Included here are 15 films with (100) faces that contain gallium, each with its work function and surface energy. The calculations were carried out in GPAW at the PBEsol level.

```
crystal         crystal structure    film  work function (eV)  surface energy (J/m²)
NaGa4(100)                 I4/mmm   4.2 Å                3.67                    0.7
MgSc2Ga2(100)              P4/mbm   7.2 Å                3.70                    1.6
Ga2In3Sb5(100)                 C2   5.0 Å                4.09                    0.6
Al5Ga(100)                   C2/m  12.1 Å                4.25                    1.0
Ga5Sb4As(100)                 I-4   4.8 Å                4.33                    0.8
GaSb(100)                   I-4m2  13.6 Å                4.35                    0.5
ZrTa2Ga9(100)                C2/m   6.9 Å                4.35                    1.5
Ta3Ga2(100)                P4/mbm   6.8 Å                4.39                    2.9
Ga(100)                      Cmce   9.1 Å                4.45                    0.6
TaGa3(100)                 I4/mmm   5.7 Å                4.53                    1.8
Ga3Co(100)               P4_2/mnm  12.4 Å                4.54                    1.8
GaIn2Sb3(100)               I-4m2   6.8 Å                4.61                    0.5
GaNi2As(100)               Pmn2_1   6.9 Å                4.75                    1.5
AlGa2Sb3(100)                Imm2   6.5 Å                4.79                    0.6
Al2GaSb3(100)                Imm2   6.5 Å                4.90                    0.6
```

For ZrTa2Ga9(100) and Ta3Ga2(100), the work function is much the same, 4.35 eV as against 4.39 eV. The surface energy is not: 1.5 J/m² for ZrTa2Ga9(100) and 2.9 J/m² for Ta3Ga2(100). Sorting by work function does not bring the values of surface energy into any recognisable order. The 3 crystals that contain tantalum have a mean surface energy of 2.1 J/m². For the remaining entries the mean is 0.9 J/m².